The density and mean nearest-neighbour distance of crystals that contain chlorine

The table lists the density and mean nearest-neighbour distance of 10 crystals that contain chlorine, calculated with MACE-MPA-0 in MACE. The mean atomic mass is not a calculated result but follows from the chemical formula.

\begin{tabular}{lrrrr}
\hline
crystal & structure & density (g/cm³) & mean atomic mass (u) & mean nearest-neighbour distance (Å) \\
\hline
RbKCd2Cl6 & P4/mmm & 3.169 & 56.2 & 2.858 \\
TaCl4 & P4/mcc & 3.774 & 64.5 & 2.547 \\
AlCl3 & R-3c & 2.579 & 33.3 & 2.365 \\
InTl2AuCl6 & P-3m1 & 4.849 & 93.3 & 2.724 \\
Cs3ClO & Pnma & 4.068 & 90.0 & 3.000 \\
Rb3KCd4Cl12 & Im-3m & 3.287 & 58.5 & 2.862 \\
CsYBr2Cl2 & R3m & 3.545 & 75.4 & 2.929 \\
Li5PS4Cl2 & Amm2 & 1.915 & 22.1 & 2.246 \\
Cs2MnAuCl6 & P-3m1 & 3.959 & 73.0 & 2.788 \\
KNbNCl & P-6m2 & 4.519 & 45.4 & 2.488 \\
\hline
\end{tabular}

In most cases, the mean atomic mass is higher where the mean nearest-neighbour distance is larger. Rb3KCd4Cl12 departs from this trend: its mean nearest-neighbour distance of 2.862 Å exceeds the 2.724 Å of InTl2AuCl6, yet its mean atomic mass of 58.5 u is lower than the 93.3 u of InTl2AuCl6. At the extremes of mean nearest-neighbour distance lie Cs3ClO, with 3.000 Å, and Li5PS4Cl2, with 2.246 Å.